For each of 9 crystals that contain zirconium the table gives density, Poisson's ratio, minimum optical phonon frequency and Debye temperature from PET-MAD-S 1.6 calculations run in UPET.

| crystal | density (g/cm³) | Poisson's ratio | min. optical phonon at Γ (cm⁻¹) | elastic Debye temperature (K) |
|---|---|---|---|---|
| ZrTi2NbN4 (Cmmm) | 6.6 | 0.27 | -162.1 | 667.4 |
| Zr2Nb3C2N3 (I4mm) | 7.5 | 0.26 | 89.7 | 614.8 |
| ZrTi2N3 (P2/m) | 6.0 | 0.25 | 152.4 | 741.7 |
| ZrAlN2 (R-3m) | 5.9 | 0.25 | 219.6 | 756.0 |
| Zr3Hf5Si8 (Pm) | 8.4 | 0.23 | 88.6 | 418.5 |
| ZrTa5CN5 (P3m1) | 13.6 | 0.22 | 65.3 | 536.6 |
| ZrTi2VC4 (C2/m) | 5.6 | 0.21 | 144.7 | 811.5 |
| Zr2TaNbN4 (P-6m2) | 9.4 | 0.20 | 106.9 | 638.5 |
| Zr2Ge2PI (P4mm) | 6.2 | 0.18 | 77.2 | 289.2 |

Crystals with a higher density tend to have a lower Debye temperature. Not every pair fits. Although the density of Zr2TaNbN4 is higher than that of Zr2Ge2PI (9.4 g/cm³, 6.2 g/cm³), its Debye temperature, 638.5 K, is higher than the 289.2 K of Zr2Ge2PI. No crystal in the table exceeds ZrTi2VC4 in Debye temperature (811.5 K), and none falls below Zr2Ge2PI (289.2 K). Averaged over the 3 crystals that contain titanium, the Debye temperature is 740.2 K, against 542.3 K for the rest. Where a frequency in the table is negative, it is imaginary, and the structure is not stable in this arrangement.